## Computed Debye temperature and maximum zone-centre phonon frequency without LO shift of crystals of three elements

I calculated the Debye temperature and maximum zone-centre phonon frequency without LO shift of 12 crystals of three elements with PET-OMat-S, using UPET, and collected the results in the following table. The mean atomic mass in the table was not a result of the calculations but followed directly from the formula of each crystal.

```
crystal             mean atomic mass (u)  elastic Debye temperature (K)  max. phonon at Γ, no LO shift (cm⁻¹)
HfZn2Ge (P4/mmm)                    95.5                         280.30                                199.57
PdPtSi2 (P4/mmm)                    89.4                         112.88                                301.89
SrAg2S2 (I4_1/amd)                  73.5                         202.56                                329.33
TiCo6W (P4/mmm)                     73.2                         500.88                                266.77
MgSn3S4 (Pm-3m)                     63.6                         293.33                                135.12
Zr3HfN4 (P4/mmm)                    63.5                         556.76                                483.55
Ni4SiGe3 (P2_1/m)                   60.1                         381.02                                366.51
NiRuSi2 (Pmn2_1)                    54.0                         527.24                                468.93
TiNb3N4 (R-3m)                      47.8                         550.23                                521.60
VCu4O4 (I-4)                        41.0                         298.37                                695.71
VGeO4 (I4_1md)                      31.3                         733.83                                755.44
NbSi3C4 (P3m1)                      28.2                         742.10                                844.07
```

I found that a higher Debye temperature usually went together with a lower mean atomic mass. This did not hold for Zr3HfN4 and VCu4O4. The Debye temperature of Zr3HfN4 was higher, 556.76 K against 298.37 K, yet its mean atomic mass was higher, 63.5 u against 41.0 u. NbSi3C4 had the highest Debye temperature of all the crystals, 742.10 K, whereas the Debye temperature of PdPtSi2 was the lowest, 112.88 K.